The table below lists the mean nearest-neighbour distance, band gap and longitudinal speed of sound of 14 crystals that contain gallium, all calculated with PBE in VASP 6.6.1. As a rule, PBE gives band gaps that are smaller than those found in measurements.

```
crystal	mean nearest-neighbour distance (Å)	band gap (eV)	longitudinal speed of sound (km/s)
ScAl2GaO6 (P-3m1)	1.9203	3.220	8.77
GaBPN (P3m1)	1.7863	0.425	8.47
MgZnGa4O8 (F-43m)	2.0036	2.631	7.00
Al3GaS6 (R3)	2.3947	1.860	6.95
AlGaCu2O4 (P-3m1)	1.9018	1.201	6.73
GaInN2 (P4/mmm)	2.2615	0.000	6.39
GaH2F (P4/mmm)	1.7868	0.000	6.14
Al3GaSb2P2 (P-4m2)	2.5119	0.787	5.41
GaIn3SbP3 (R3m)	2.5290	0.000	4.39
GaInSbP (Pmm2)	2.5588	0.000	4.22
Ga2InSb3 (P6_3mc)	2.7270	0.000	3.67
Ga2O3 (P-3m1)	1.9694	2.436	3.65
AlGaBiSb (Pmm2)	2.7294	0.000	3.62
GaIn3Sb4 (Cm)	2.7846	0.000	3.49
```

Of the crystals in the table, ScAl2GaO6 has the highest longitudinal speed of sound, 8.77 km/s, and GaIn3Sb4 has the lowest, 3.49 km/s. Crystals with a higher longitudinal speed of sound mostly have a smaller mean nearest-neighbour distance, although this is a tendency rather than a strict rule.

The tendency does not hold for MgZnGa4O8 and GaH2F. The longitudinal speed of sound of MgZnGa4O8 is higher, 7.00 km/s against 6.14 km/s, but its mean nearest-neighbour distance, 2.0036 Å, is larger than that of GaH2F, 1.7868 Å. Although Ga2InSb3 and Ga2O3 agree closely in longitudinal speed of sound (3.67 km/s and 3.65 km/s), the mean nearest-neighbour distance of Ga2InSb3 is 2.7270 Å and that of Ga2O3 is 1.9694 Å. The 6 crystals that contain antimony have a mean longitudinal speed of sound of 4.13 km/s, the others one of 6.76 km/s.